The table lists mean nearest-neighbour distance, degree of spin polarisation near the Fermi level, density of states near the Fermi level and net spin moment per atom for 7 crystals of space group P-6m2, calculated with rVV10 in the unnamed plane-wave code.

| crystal | mean nearest-neighbour distance (Å) | degree of spin polarisation (%) | DOS within 0.2 eV of the Fermi level (states/eV per atom) | net moment per atom (μB) |
|---|---|---|---|---|
| VCrS4 | 2.35 | 35.0 | 0.273 | 0.1 |
| ZrVTe2S2 | 2.71 | 30.8 | 0.897 | 0.1 |
| VFeSe2S2 | 2.41 | 27.6 | 0.621 | 0.4 |
| WMoBi2Cl2 | 2.77 | 20.8 | 0.942 | 0.2 |
| TaMnTe2Se2 | 2.67 | 16.5 | 0.704 | 0.5 |
| NbFeTe2Se2 | 2.66 | 13.1 | 0.915 | 0.3 |
| TaFeTe2Se2 | 2.64 | 6.8 | 0.625 | 0.3 |

At 2.77 Å, the mean nearest-neighbour distance of WMoBi2Cl2 is the largest mean nearest-neighbour distance in the table. At 2.35 Å, that of VCrS4 is the smallest mean nearest-neighbour distance. In most cases a crystal with a larger mean nearest-neighbour distance also has a higher density of states near the Fermi level. The trend does not hold for ZrVTe2S2 and NbFeTe2Se2. ZrVTe2S2 has the larger mean nearest-neighbour distance, 2.71 Å against 2.66 Å, but its density of states near the Fermi level is lower, 0.897 states/eV per atom against 0.915 states/eV per atom.